We report the bulk modulus, minimum direct gap, elastic constant C44 and transverse speed of sound of 6 crystals that contain selenium. Every value results from a calculation with r2SCAN+D4 in VASP 6.6.1.

| crystal | structure | bulk modulus (GPa) | minimum direct gap (eV) | C44 (GPa) | transverse speed of sound (km/s) |
|---|---|---|---|---|---|
| BeSe | zinc blende | 82 | 5.10 | 71 | 3.7 |
| MgSe | zinc blende | 51 | 3.38 | 26 | 2.3 |
| ZnSe | zinc blende | 67 | 1.93 | 37 | 2.3 |
| K4SeS | R-3m | 19 | 2.65 | 10 | 2.1 |
| Mg4Te3Se | P3m1 | 41 | 2.66 | 12 | 1.9 |
| MgHgSe2 | P3m1 | 51 | 0.69 | 12 | 1.6 |

A higher transverse speed of sound mostly goes with a larger minimum direct gap in this set. The trend does not hold for ZnSe and Mg4Te3Se. Although the transverse speed of sound of ZnSe is higher (2.3 km/s against 1.9 km/s), its minimum direct gap is smaller (1.93 eV against 2.66 eV). With 5.10 eV, BeSe reaches the largest minimum direct gap of the set. MgHgSe2 marks the other end with 0.69 eV.